Screening of nitrogen interstitials in crystals that contain aluminium: defect formation energy and maximum shift of a host atom

Calculations with SevenNet-0 in SevenNet provided the defect formation energy and maximum shift of a host atom of 10 nitrogen interstitials in crystals that contain aluminium, which are presented in the following table.

| crystal | crystal structure | defect | defect formation energy (eV) | max. shift of a host atom (Å) |
|---|---|---|---|---|
| AlB2N3 | Cmc2_1 | N interstitial, cell of 49 atoms | 2.98 | 0.47 |
| Al2Pd | antifluorite | N interstitial, cell of 49 atoms | 1.00 | 0.39 |
| AlFe2Co | P4/mmm | N interstitial, cell of 33 atoms | -0.54 | 0.15 |
| Al2Cu | P-3m1 | N interstitial, cell of 28 atoms | -0.68 | 0.09 |
| Al8CoCuRu2 | P4/mmm | N interstitial, cell of 25 atoms | -0.43 | 0.15 |
| Al2Rh | P4/mmm | N interstitial, cell of 25 atoms | -0.30 | 0.15 |
| Al2GaInN4 | P-42m | N interstitial, cell of 33 atoms | 2.64 | 0.60 |
| Al | fcc | N interstitial, cell of 28 atoms | -0.68 | 0.12 |
| InAlN2 | P3m1 | N interstitial, +1.5% biaxial strain in the (0001) plane, cell of 37 atoms | 1.42 | 0.60 |
| VAl3 | I4/mmm | N interstitial, cell of 37 atoms | -0.83 | 0.13 |

Of the crystals in the table, 3 contain nitrogen. Their maximum shift of a host atom averages 0.56 Å, against 0.17 Å for the others. Crystals with a higher defect formation energy tend to have a larger maximum shift of a host atom as well, although the trend is not without exceptions. One departure from the trend concerns the N interstitial in AlB2N3 and the N interstitial in InAlN2. With 2.98 eV against 1.42 eV, the N interstitial in AlB2N3 has the higher defect formation energy, but its maximum shift of a host atom (0.47 Å) is smaller than that of the N interstitial in InAlN2 (0.60 Å). The defects are neutral, and their energies refer to atoms exchanged with the pure elements.